Overview of surface energy, density of states near the Fermi level and mean nearest-neighbour distance in films with (110) faces that contain aluminium

For 12 films with (110) faces that contain aluminium, the surface energy, density of states near the Fermi level and mean nearest-neighbour distance were calculated with PBE in Quantum ESPRESSO. The results are given below.

\begin{tabular}{lrrrrr}
\hline
crystal & crystal structure & film & surface energy (J/m²) & DOS within 0.2 eV of the Fermi level (states/eV per atom) & mean nearest-neighbour distance (Å) \\
\hline
Ta2AlCu(110) & Pmmm & 4.6 Å & 2.0 & 1.234 & 2.6877 \\
TiAl(110) & P4/mmm & 14.0 Å & 1.6 & 0.990 & 2.8020 \\
TaAlRu2(110) & P4/mmm & 4.4 Å & 2.4 & 0.926 & 2.5759 \\
Mn3Zn2Al(110) & P4/mmm & 5.8 Å & 1.6 & 0.744 & 2.6068 \\
TiAlNi2(110) & Heusler & 8.3 Å & 1.8 & 0.740 & 2.4744 \\
VAl(110) & P4/mmm & 15.1 Å & 1.8 & 0.739 & 2.6332 \\
Al2RhRu(110) & P4/mmm & 8.5 Å & 2.1 & 0.688 & 2.5629 \\
TiAl4(110) & C2/m & 9.0 Å & 1.3 & 0.668 & 2.6916 \\
AlNi(110) & CsCl type & 6.1 Å & 1.6 & 0.557 & 2.4634 \\
AlPd(110) & CsCl type & 4.4 Å & 1.2 & 0.496 & 2.6036 \\
Al5Ni2Cu3(110) & P4/mmm & 4.2 Å & 1.2 & 0.383 & 2.5101 \\
AlPt(110) & CsCl type & 15.3 Å & 1.0 & 0.376 & 2.6250 \\
\hline
\end{tabular}

The density of states near the Fermi level ranges from 0.376 states/eV per atom for AlPt(110) to 1.234 states/eV per atom for Ta2AlCu(110). Crystals with a higher density of states near the Fermi level tend to have a higher surface energy as well, though not without exception. TiAl(110) is an exception to this: its density of states near the Fermi level is higher than that of Al2RhRu(110) (0.990 states/eV per atom against 0.688 states/eV per atom), yet its surface energy is lower (1.6 J/m² against 2.1 J/m²).